This section reports calculated values of the Young's modulus, longitudinal speed of sound and lattice parameter a for 10 crystals of the Cu3Au type that contain cadmium. All calculations were carried out in VASP 6.6.1 at the PBEsol level.

| crystal | Young's modulus (GPa) | longitudinal speed of sound (km/s) | a (Å) |
|---|---|---|---|
| NbCd3 | 144 | 4.46 | 4.234 |
| Mg3Cd | 45 | 4.27 | 4.403 |
| CdPt3 | 174 | 4.11 | 3.981 |
| ZrCd3 | 97 | 4.01 | 4.344 |
| Cd3Ni | 84 | 3.82 | 4.095 |
| CaCd3 | 51 | 3.27 | 4.556 |
| CdAu3 | 67 | 3.27 | 4.124 |
| MgCd3 | 34 | 3.18 | 4.349 |
| NaCd3 | 36 | 2.89 | 4.450 |
| Cd3Pb | 28 | 2.63 | 4.563 |

The crystals Cd3Pb and CdPt3 mark the two ends of the range in lattice parameter a, with 4.563 Å and 3.981 Å, respectively. The Young's modulus and the lattice parameter a show a broad tendency to run in opposite directions. Crystals with a higher Young's modulus mostly have a smaller lattice parameter a.

A counterexample is provided by CaCd3 and MgCd3. The former has the higher Young's modulus, 51 GPa as opposed to 34 GPa, but the larger lattice parameter a, 4.556 Å as opposed to 4.349 Å. NbCd3 and Cd3Ni also depart from the tendency. The Young's modulus of NbCd3 is higher (144 GPa compared with 84 GPa), but its lattice parameter a is larger, at 4.234 Å against 4.095 Å for Cd3Ni.